## Summary of change in volume per atom and distance to the site's neighbours for point defects in crystals that contain molybdenum

The table lists the change in volume per atom and distance to the site's neighbours of 14 point defects in crystals that contain molybdenum, calculated with PBE+D3(BJ) in VASP.

| crystal | crystal structure | defect | change in volume (%) | mean distance to neighbours (Å) |
|---|---|---|---|---|
| ZrMoS4 | P-6m2 | Bi-doped, cell of 24 atoms | 1.308 | 2.8982 |
| Mo4Se7S | P3m1 | 25% Sb | 6.487 | 2.6869 |
| WMoS4 | P-6m2 | 6.25% As, −3% biaxial strain in the (0001) plane | 0.074 | 2.5655 |
| MoTeSe | Pmn2_1 | 12.5% As | -1.748 | 2.5505 |
| Ta2Mo2Se7S | P3m1 | 4.76% As | -0.708 | 2.5390 |
| W3MoTe2Se6 | P3m1 | Sb-doped, cell of 36 atoms | 0.267 | 2.7405 |
| MoSeS | P-6m2 | 25% P | -1.320 | 2.4343 |
| WMoSeS3 | P3m1 | 16.7% Cl | 1.070 | 2.5823 |
| Mo2SeS3 | Cm | 12.5% Ta | 0.579 | 2.4692 |
| ReMo2S6 | Cm | 4.17% P | -0.011 | 2.4329 |
| W2Mo2TeSe7 | P3m1 | In-doped, cell of 36 atoms | 2.132 | 2.7452 |
| TaMoS4 | P-6m2 | 25% Cl | 1.128 | 2.5513 |
| WMo3Se4S4 | P3m1 | Sb-doped, cell of 36 atoms | 1.941 | 2.7108 |
| WMoSe4 | P-3m1 | In-doped, cell of 36 atoms | 2.119 | 2.7372 |

Crystals with a larger change in volume per atom tend to have a larger distance to the site's neighbours as well, though not without exceptions. One departure from this is found for Mo4Se7S with 25% Sb compared with Bi-doped ZrMoS4. The change in volume per atom is larger for Mo4Se7S with 25% Sb (6.487 % against 1.308 %), but the distance to the site's neighbours is smaller (2.6869 Å against 2.8982 Å). For Bi-doped ZrMoS4, a distance to the site's neighbours of 2.8982 Å is obtained, the largest in the table. The smallest, 2.4329 Å, is obtained for ReMo2S6 with 4.17% P.